### C-axis Drude plasma energy, density, basal-plane product of resistivity and mean free path and mean nearest-neighbour distance computed for crystals that contain hafnium

Calculations with PBEsol in VASP gave the c-axis Drude plasma energy, density, basal-plane product of resistivity and mean free path and mean nearest-neighbour distance of the 18 crystals that contain hafnium listed here.

| crystal | structure | c-axis Drude plasma energy (eV) | density (g/cm³) | basal-plane product of resistivity and mean free path (×10⁻¹⁶ Ω m²) | mean nearest-neighbour distance (Å) |
|---|---|---|---|---|---|
| HfNbGe2 | P4/mmm | 4.789 | 9.406 | 14.035 | 2.6383 |
| Hf2InC | R3m | 1.490 | 11.674 | 15.541 | 2.4630 |
| ZrHf2C2N | P-3m1 | 4.173 | 11.094 | 13.196 | 2.2730 |
| HfTaVN3 | P-6 | 3.615 | 11.600 | 25.594 | 2.0911 |
| Hf2NbCN2 | P3m1 | 5.921 | 11.997 | 7.999 | 2.2176 |
| HfTi | WC type | 3.715 | 9.775 | 13.390 | 2.9652 |
| HfTi | P-3m1 | 3.203 | 9.799 | 13.340 | 2.8871 |
| HfTiSi | P4/nmm | 3.169 | 8.422 | 10.083 | 2.6699 |
| HfTiC2 | P4/mmm | 3.558 | 9.314 | 25.824 | 2.2300 |
| HfTaNbN3 | I4mm | 5.396 | 12.670 | 4.820 | 2.1736 |
| HfVMoC2 | R3m | 3.697 | 9.827 | 16.302 | 2.1139 |
| ZrHfTiN3 | I4mm | 4.402 | 9.091 | 6.413 | 2.1700 |
| HfTaVC2 | R3m | 2.586 | 11.784 | 19.392 | 2.1463 |
| HfTiN2 | R3m | 4.471 | 8.073 | 12.984 | 2.0125 |
| Zr2HfCN2 | P3m1 | 6.934 | 9.271 | 8.549 | 2.2743 |
| Hf2TaC3 | I4/mmm | 5.793 | 13.535 | 13.128 | 2.2457 |
| HfTaMo2 | P4/mmm | 7.634 | 13.491 | 5.103 | 2.7847 |
| HfCoNiSi2 | I-4m2 | 5.861 | 8.930 | 13.325 | 2.3565 |

HfTaMo2 showed the highest c-axis Drude plasma energy in the table (7.634 eV), while the lowest c-axis Drude plasma energy, 1.490 eV, was found for Hf2InC. The table showed a tendency for crystals of larger basal-plane product of resistivity and mean free path to have a lower c-axis Drude plasma energy. An exception was HfNbGe2: its basal-plane product of resistivity and mean free path of 14.035 ×10⁻¹⁶ Ω m² was larger than the 10.083 ×10⁻¹⁶ Ω m² of HfTiSi, yet its c-axis Drude plasma energy, 4.789 eV, was higher than that of HfTiSi, 3.169 eV. A mean c-axis Drude plasma energy of 3.299 eV was found for the 3 crystals that contain vanadium, compared with 4.701 eV for the remainder. Whether every one of these crystals can be made was not shown by these calculations. Some of them exist only on paper.